Calculations with r2SCAN in the unnamed plane-wave code were carried out for 8 crystals of space group R-3m, and the resulting basal-plane Drude plasma energy, density and c-axis product of resistivity and mean free path are tabulated below.

| crystal | basal-plane Drude plasma energy (eV) | density (g/cm³) | c-axis product of resistivity and mean free path (×10⁻¹⁶ Ω m²) |
|---|---|---|---|
| Ta2Nb3 | 7.14 | 11.809 | 6.067 |
| HfTiN2 | 7.44 | 9.954 | 8.596 |
| Ti2CN | 6.40 | 5.160 | 9.184 |
| Sc2AsO | 3.89 | 4.868 | 12.451 |
| ReB2 | 6.50 | 12.962 | 12.682 |
| Y2Si | 2.58 | 3.775 | 26.525 |
| W3N2 | 8.35 | 16.970 | 31.020 |
| La2C | 3.91 | 5.681 | 34.490 |

A density of 16.970 g/cm³ is calculated for W3N2, the highest value in the table. The lowest, 3.775 g/cm³, belongs to Y2Si. Where the basal-plane Drude plasma energy is higher, the density is usually higher too. This does not hold for HfTiN2 and ReB2. The basal-plane Drude plasma energy of HfTiN2 is higher, 7.44 eV against 6.50 eV, while its density is lower, 9.954 g/cm³ against 12.962 g/cm³. For Ti2CN and ReB2, the basal-plane Drude plasma energy is almost the same (6.40 eV, 6.50 eV), whereas the density is clearly different (5.160 g/cm³, 12.962 g/cm³).